Computed work function and surface energy for a set of films that contain hafnium

The table lists the work function and surface energy of 10 films that contain hafnium, which I calculated with PBE in GPAW with local orbitals.

<table>
<tr><th>crystal</th><th>crystal structure</th><th>film</th><th>work function (eV)</th><th>surface energy (J/m²)</th></tr>
<tr><td>HfPtSi2(100)</td><td>Pmn2_1</td><td>4.1 Å</td><td>4.5</td><td>1.199</td></tr>
<tr><td>HfTiN2(10-10)</td><td>P-3m1</td><td>10.7 Å</td><td>4.1</td><td>1.793</td></tr>
<tr><td>HfSi(001)</td><td>Pnma</td><td>10.5 Å</td><td>4.0</td><td>2.323</td></tr>
<tr><td>HfC(001)</td><td>rock salt</td><td>7.0 Å</td><td>3.9</td><td>1.857</td></tr>
<tr><td>HfNbN2(11-20)</td><td>P-6m2</td><td>9.1 Å</td><td>3.9</td><td>2.592</td></tr>
<tr><td>HfSn2(0001)</td><td>P6_222</td><td>5.1 Å</td><td>3.8</td><td>1.065</td></tr>
<tr><td>HfNbC2(110)</td><td>P4/mmm</td><td>6.9 Å</td><td>3.4</td><td>1.586</td></tr>
<tr><td>HfMoC(11-20)</td><td>P3m1</td><td>7.8 Å</td><td>3.4</td><td>2.778</td></tr>
<tr><td>HfN(001)</td><td>rock salt</td><td>4.5 Å</td><td>2.7</td><td>1.640</td></tr>
<tr><td>ZrHfN2(110)</td><td>P4/mmm</td><td>6.8 Å</td><td>2.4</td><td>1.550</td></tr>
</table>

At the top of the range in surface energy is HfMoC(11-20) with 2.778 J/m², at the bottom HfSn2(0001) with 1.065 J/m². In this table I see no clear relation between the work function and the surface energy.